**Table of volume per atom and density for crystals of space group P-4m2**

Below are the volume per atom and density of 7 crystals of space group P-4m2. The values come from LDA calculations done in SIESTA 5.4.2, not from measurement. The column with the mean atomic mass needs no calculation, since the formula fixes it.

| crystal | volume per atom (Å³) | mean atomic mass (u) | density (g/cm³) |
|---|---|---|---|
| Pb2SeO | 22.913 | 127 | 9.23 |
| FeCoTe2 | 20.142 | 92 | 7.63 |
| Ga2BiSb | 29.640 | 118 | 6.59 |
| GaInSb2 | 30.892 | 107 | 5.75 |
| CsBaInP2 | 38.846 | 89 | 3.82 |
| RbBaInP2 | 37.313 | 80 | 3.56 |
| KBaInP2 | 35.722 | 71 | 3.28 |

In most cases, the crystal with the larger volume per atom has the lower density. Against the tendency, the density of CsBaInP2 is higher than that of KBaInP2 (3.82 g/cm³ against 3.28 g/cm³), even though CsBaInP2 has the larger volume per atom (38.846 Å³ against 35.722 Å³). The higher density of CsBaInP2 comes from its heavier atoms. The mean atomic mass is 89 u for CsBaInP2 and 71 u for KBaInP2, and this outweighs the larger volume per atom of CsBaInP2, because density is mean atomic mass divided by volume per atom.